The table lists the maximum atomic spin moment and gap between filled and empty levels of 10 point defects in crystals that contain oxygen, which I calculated with rSCAN in VASP. All structures come from an earlier relaxation with r2SCAN.

| crystal | crystal structure | defect | max. spin moment of an atom (μB) | gap between filled and empty levels (eV) |
|---|---|---|---|---|
| TiVO3 | R3c | 25% Pb | 2.384 | 0.27 |
| SiGeO4 | P2_1/c | Ge vacancy, cell of 35 atoms | 0.598 | 0.00 |
| MgO2 | Pa-3 | B-doped, cell of 48 atoms | 0.137 | 0.00 |
| NbVMoO8 | Cm | 6.25% F | 0.876 | 0.58 |
| MgGeO3 | R-3 | Mn-doped, cell of 40 atoms | 4.505 | 2.30 |
| Y2TaNbO8 | C2 | Hf-doped, cell of 24 atoms | 0.727 | 0.49 |
| SrAu2O4 | I4_1/a | Au interstitial, cell of 29 atoms | 0.163 | 0.05 |
| CaLi2SiO4 | I-42m | Ca-on-Li antisite, cell of 32 atoms | 0.217 | 0.45 |
| Mg2SiO4 | P-3m1 | Ga-doped, cell of 42 atoms | 0.188 | 0.06 |
| MgMoO4 | P2/c | 12.5% P | 0.759 | 0.17 |

In general, where the gap between filled and empty levels is larger, the maximum atomic spin moment tends to be larger too. This does not hold for Hf-doped Y2TaNbO8 and TiVO3 with 25% Pb. With 0.49 eV against 0.27 eV, Hf-doped Y2TaNbO8 has the larger gap between filled and empty levels, yet its maximum atomic spin moment is smaller: 0.727 μB against 2.384 μB.